Table: ionisation energy and surface energy of films with (010) faces that contain sulfur

The table below lists the ionisation energy and surface energy of 8 films with (010) faces that contain sulfur, calculated with PBE in Quantum ESPRESSO.

| crystal | crystal structure | film | ionisation energy (eV) | surface energy (J/m²) |
|---|---|---|---|---|
| Ge2TeS(010) | Cm | 4.0 Å | 5.001 | 0.157 |
| Zn2Cd3Se3S2(010) | Cm | 6.2 Å | 5.773 | 0.333 |
| Ge3TeSeS(010) | Cm | 4.0 Å | 5.011 | 0.159 |
| InCuSeS(010) | Cc | 4.1 Å | 5.367 | 0.277 |
| Zn4SeS3(010) | Cm | 5.9 Å | 5.942 | 0.410 |
| BiSb3Te4S2(010) | Cm | 8.3 Å | 5.052 | 0.188 |
| BiSbTe2S(010) | C2/m | 4.2 Å | 5.063 | 0.124 |
| SnS(010) | Pnma | 10.1 Å | 5.110 | 0.378 |

The surface energy ranges from 0.124 J/m² for BiSbTe2S(010) to 0.410 J/m² for Zn4SeS3(010). There is a general tendency for the surface energy to rise with the ionisation energy: a higher ionisation energy mostly goes with a higher surface energy. The trend does not hold everywhere. Compare BiSbTe2S(010) and Ge3TeSeS(010), with an ionisation energy of 5.063 eV and 5.011 eV respectively. Although BiSbTe2S(010) has the higher ionisation energy, its surface energy of 0.124 J/m² is lower than the 0.159 J/m² found for Ge3TeSeS(010). Of the crystals in the table, 4 contain tellurium. Their mean surface energy is 0.157 J/m², whereas that of the rest is 0.350 J/m².